Properties of crystals that contain molybdenum: mean nearest-neighbour distance and density

Using UPET 0.3.1, the mean nearest-neighbour distance and density of 18 crystals that contain molybdenum were calculated with PET-OMAD-S+D3(BJ). The results are tabulated below. The mean atomic mass was obtained from the formula, not from the calculations.

```
crystal     structure  mean nearest-neighbour distance (Å)  mean atomic mass (u)  density (g/cm³)
W3MoSe6S2        P3m1                                 2.47                  98.8              9.0
W2Mo2Se5S3       P3m1                                 2.45                  87.6              8.2
MoTeSe           Pmma                                 2.56                 100.8              8.0
WMoSe2S2        P-6m2                                 2.45                  83.6              7.9
WMoSe2S2         P3m1                                 2.45                  83.6              7.9
WMo2Si6          C222                                 2.53                  60.5              7.8
W3MoS8          P-6m2                                 2.39                  75.3              7.6
W3MoS8           Imm2                                 2.39                  75.3              7.6
MoSe2             R3m                                 2.50                  84.6              7.6
Ba2ZnMoO6       Fm-3m                                 2.12                  53.2              6.9
MoSeS           P-6m2                                 2.44                  69.0              6.6
MoSeS            P3m1                                 2.43                  69.0              6.6
MoSeS           P-3m1                                 2.42                  69.0              6.6
WMo2S6             Cm                                 2.38                  63.1              6.4
Mo2TeS3            Cm                                 2.43                  69.3              6.4
WMo3S8          P-6m2                                 2.38                  60.7              6.2
WMo3S8           Imm2                                 2.38                  60.7              6.2
KLaMgMoO6       F-43m                                 2.09                  39.4              5.4
```

Where the density is higher, the mean atomic mass is usually higher too. One exception is given by WMo2Si6 and Mo2TeS3, with values of density of 7.8 g/cm³ and 6.4 g/cm³ and values of mean atomic mass of 60.5 u and 69.3 u. Here the crystal with the higher density, WMo2Si6, has the lower mean atomic mass.

Mo2TeS3 is less dense than WMo2Si6 although its atoms are heavier. This is explained by the room they take up: the volume per atom is 18.0 Å³ for Mo2TeS3 against 12.8 Å³ for WMo2Si6. Since density is mean atomic mass divided by volume per atom, the larger volume outweighs the heavier atoms. Against the tendency as well, a mean atomic mass of 53.2 u is computed for Ba2ZnMoO6, which is lower than the 63.1 u of WMo2S6, although the density of Ba2ZnMoO6 (6.9 g/cm³) is higher than that of WMo2S6 (6.4 g/cm³). Although its atoms are heavier on average than those of Ba2ZnMoO6, WMo2S6 is the less dense crystal. Each atom takes up more room (16.3 Å³ against 12.9 Å³), and density is the mean atomic mass divided by the volume per atom.

Some of these crystals exist only on paper, and whether all of them can be made is not shown by calculations of this kind.